## Calculated density and lattice parameter a across crystals with the half-Heusler structure

We run VASP with r2SCAN on 13 crystals with the half-Heusler structure and report their calculated density and lattice parameter a in the table.

| crystal | density (g/cm³) | a (Å) |
|---|---|---|
| ZnCuN | 7.3 | 5.0773 |
| PtIrSi | 15.4 | 5.6434 |
| AlCuIr | 10.4 | 5.6506 |
| LuNiP | 8.9 | 5.8331 |
| NbRhSi | 7.3 | 5.8765 |
| TiPdGe | 7.3 | 5.9212 |
| PdSiAs | 6.5 | 5.9666 |
| GaAuSi | 9.0 | 6.0211 |
| TaInPt | 13.5 | 6.2287 |
| MgPtSb | 9.1 | 6.2877 |
| MnAuSn | 9.6 | 6.3430 |
| MnAuSb | 9.4 | 6.4224 |
| InAuGe | 9.6 | 6.4361 |

At 15.4 g/cm³, the density of PtIrSi exceeds that of every other crystal here, and at 6.5 g/cm³, the density of PdSiAs falls below all the rest. In this table, the lattice parameter a and the density show no clear relation. The lattice parameter a barely separates PtIrSi (5.6434 Å) from AlCuIr (5.6506 Å), yet their density differs clearly, at 15.4 g/cm³ and 10.4 g/cm³.